**Computed electron affinity, net spin moment per atom, mean nearest-neighbour distance and ionisation energy in single layers that contain selenium**

For 6 single layers that contain selenium, the electron affinity, net spin moment per atom, mean nearest-neighbour distance and ionisation energy were calculated with PBE in VASP 6.6.1, and the results are collected in the table.

```json
[
  {"crystal": "CrMoGe2Se6", "electron affinity (eV)": 5.00, "net moment per atom (μB)": 0.60, "mean nearest-neighbour distance (Å)": 2.450, "ionisation energy (eV)": 5.163},
  {"crystal": "VTeSe", "electron affinity (eV)": 5.04, "net moment per atom (μB)": 0.33, "mean nearest-neighbour distance (Å)": 2.574, "ionisation energy (eV)": 5.230},
  {"crystal": "MnBiSbSe4", "electron affinity (eV)": 4.67, "net moment per atom (μB)": 0.71, "mean nearest-neighbour distance (Å)": 2.785, "ionisation energy (eV)": 5.048},
  {"crystal": "MnBi2Se4", "electron affinity (eV)": 4.66, "net moment per atom (μB)": 0.71, "mean nearest-neighbour distance (Å)": 2.808, "ionisation energy (eV)": 5.264},
  {"crystal": "MnPtSe2S2", "electron affinity (eV)": 5.21, "net moment per atom (μB)": 0.50, "mean nearest-neighbour distance (Å)": 2.416, "ionisation energy (eV)": 5.631},
  {"crystal": "MnPtSe4", "electron affinity (eV)": 5.07, "net moment per atom (μB)": 0.50, "mean nearest-neighbour distance (Å)": 2.497, "ionisation energy (eV)": 5.340}
]
```

On the whole, the crystals whose electron affinity is larger are those whose net spin moment per atom is smaller. MnPtSe2S2 and VTeSe go against this tendency. The electron affinity of MnPtSe2S2 is larger (5.21 eV against 5.04 eV), while its net spin moment per atom is larger: 0.50 μB against 0.33 μB.